Computed values of electron affinity, ionisation energy and band gap for films with (11-20) faces

The table lists the electron affinity, ionisation energy and band gap of 17 films with (11-20) faces, calculated with HSE06 in VASP 6.6.1. Before these calculations, the structures had been relaxed with r2SCAN.

```
crystal            crystal structure    film  electron affinity (eV)  ionisation energy (eV)  band gap (eV)
BaSrO2(11-20)                  P-6m2   3.6 Å                   1.030                    2.67            1.6
TiSiC2(11-20)                   P3m1   6.5 Å                   2.954                    4.56            1.6
Sn3TeSeS(11-20)                 P3m1   8.5 Å                   3.549                    4.81            1.3
LaSeF(11-20)                P6_3/mmc   6.3 Å                   2.325                    5.15            2.8
AlGa2SbAs2(11-20)               P3m1   8.2 Å                   3.804                    5.32            1.5
Al4SbAsP2(11-20)                 R3m  10.1 Å                   4.310                    5.38            1.1
In2AsP(11-20)                    R3m   6.3 Å                   4.290                    5.43            1.1
HgCdTe2(11-20)                   R3m   9.4 Å                   3.946                    5.56            1.6
CuSiAsS(11-20)                   R3m   3.8 Å                   3.830                    5.84            2.0
Cd2HgTe2Se(11-20)               P3m1   4.5 Å                   3.496                    5.86            2.4
ScInO3(11-20)                   P3m1  11.8 Å                   2.570                    6.09            3.5
ZnHgSe2(11-20)                   R3m   8.3 Å                   4.193                    6.12            1.9
Al2PN(11-20)                    P3m1   3.5 Å                   2.703                    6.37            3.7
MgTe(11-20)                 wurtzite  11.5 Å                   2.949                    6.39            3.4
NaSbO3(11-20)                    R-3   8.0 Å                   4.483                    8.11            3.6
SrBi2O6(11-20)                 P-31m   8.4 Å                   5.808                    8.13            2.3
LiSbO3(11-20)                    R-3   7.8 Å                   4.735                    8.53            3.8
```

The band gap and the ionisation energy tend to increase together across the table. Although BaSrO2(11-20) has a larger band gap than Al4SbAsP2(11-20) (1.6 eV and 1.1 eV), its ionisation energy of 2.67 eV is lower than the 5.38 eV of Al4SbAsP2(11-20). Averaged over the 4 crystals that contain arsenic, the band gap is 1.4 eV. Over the other crystals it is 2.6 eV.